We calculated the density, minimum direct gap and formation energy of 13 crystals that contain tin with PBE, running the calculations in the unnamed plane-wave code. The table gathers the results. The mean atomic mass is listed for convenience. It is taken from the formula, not from the calculations.

| crystal | density (g/cm³) | minimum direct gap (eV) | formation energy (eV/atom) | mean atomic mass (u) |
|---|---|---|---|---|
| SnPb4Te2Se3 (R3m) | 7.544 | 0.43 | -0.47 | 144 |
| WSn3O8 (P2) | 6.997 | 1.11 | -1.66 | 56 |
| KSn2BiO6 (Fm-3m) | 7.042 | 1.21 | -1.33 | 58 |
| ZrHf2SnS8 (I-42m) | 5.421 | 1.25 | -1.10 | 69 |
| Si2SnC3 (Cm) | 4.728 | 1.34 | 0.21 | 35 |
| Ag2SnF6 (P-31m) | 5.061 | 1.42 | -1.84 | 50 |
| Ti3Sn3N8 (P-6) | 4.655 | 1.48 | -0.46 | 44 |
| HfTi2Sn3O9 (P4mm) | 6.089 | 2.02 | -2.32 | 52 |
| BaHfTiSnO6 (F-43m) | 7.082 | 2.54 | -2.74 | 58 |
| LiSn2BiO6 (P4/mmm) | 6.785 | 2.59 | -1.34 | 55 |
| ZrSnO4 (P2_1) | 2.684 | 2.96 | -2.23 | 46 |
| CaSnO3 (R-3) | 4.972 | 3.22 | -2.24 | 41 |
| Sr2HfSnO6 (I4/m) | 6.822 | 3.92 | -2.77 | 57 |

The largest minimum direct gap belongs to Sr2HfSnO6 (3.92 eV), the smallest to SnPb4Te2Se3 (0.43 eV). As a rough rule, crystals with a higher formation energy tend to have a smaller minimum direct gap. Not every pair follows this rule. Ti3Sn3N8 has a higher formation energy than WSn3O8 (-0.46 eV/atom against -1.66 eV/atom), yet its minimum direct gap is larger: 1.48 eV against 1.11 eV. Splitting the table helps here. Crystals that contain oxygen, 8 in all, average 2.45 eV in minimum direct gap, and the rest average 1.18 eV.